## Computed minimum direct gaps, crystals that contain sulfur

Calculations with PBE in GPAW gave the minimum direct gaps of the 10 crystals that contain sulfur in this table. A separate method, r2SCAN, was used to relax the structures first. The mean atomic mass follows directly from the formula and is not a calculated value.

| crystal | mean atomic mass (u) | minimum direct gap (eV) |
|---|---|---|
| Pb2SeS (R-3m) | 131.36 | 0.447 |
| SnSeS (Imma) | 76.58 | 0.472 |
| TiPbS3 (P4mm) | 70.25 | 0.746 |
| GaCdS2Cl (P2/m) | 56.34 | 0.820 |
| Ba4Se3S5 (P1) | 78.88 | 1.185 |
| Zn3Cd3SeS5 (P3m1) | 64.39 | 1.204 |
| Cs2LiVS4 (Fddd) | 56.49 | 1.615 |
| MgCd2S3 (Cmc2_1) | 57.55 | 1.781 |
| Na3SbS4 (I-43m) | 39.87 | 2.018 |
| Be4Se3S (P-43m) | 38.13 | 2.595 |

As a tendency, the mean atomic mass is lower where the minimum direct gap is larger. Ba4Se3S5 and TiPbS3 go against it. Although the minimum direct gap of Ba4Se3S5 (1.185 eV) is larger than that of TiPbS3 (0.746 eV), its mean atomic mass (78.88 u) is higher than the 70.25 u of TiPbS3. Another exception follows from Zn3Cd3SeS5 and GaCdS2Cl. Although Zn3Cd3SeS5 has a larger minimum direct gap (1.204 eV, against 0.820 eV for GaCdS2Cl), its mean atomic mass is higher: 64.39 u against 56.34 u.